A table of crystals of space group Cmmm with their volume per atom and density

Calculations with PBE in VASP 6.6.1 give the volume per atom and density for the 8 crystals of space group Cmmm in the table below. We include the mean atomic mass for reference. It comes from the chemical formula, not from the calculations.

| crystal | mean atomic mass (u) | volume per atom (Å³) | density (g/cm³) |
|---|---|---|---|
| Be7S | 12 | 9.58 | 2.06 |
| Be4CN | 10 | 7.37 | 2.33 |
| MgSI | 61 | 35.55 | 2.85 |
| Mg2Ga2O3 | 34 | 17.76 | 3.15 |
| Be4Se3 | 39 | 15.72 | 4.12 |
| HfSiO4 | 45 | 10.36 | 7.23 |
| BiN | 111 | 23.75 | 7.80 |
| WC | 98 | 11.79 | 13.79 |

Of all the crystals in the table, MgSI has the largest volume per atom, 35.55 Å³, and Be4CN the smallest, 7.37 Å³. If we compare two crystals, the one with the higher mean atomic mass will in most cases also have the larger volume per atom.

HfSiO4 and Mg2Ga2O3 go against this. Although HfSiO4 has the higher mean atomic mass of the two (45 u and 34 u), its volume per atom of 10.36 Å³ is smaller than the 17.76 Å³ of Mg2Ga2O3. Of the crystals in the table, 3 contain beryllium. Their mean volume per atom is 10.89 Å³, while that of the others is 19.84 Å³.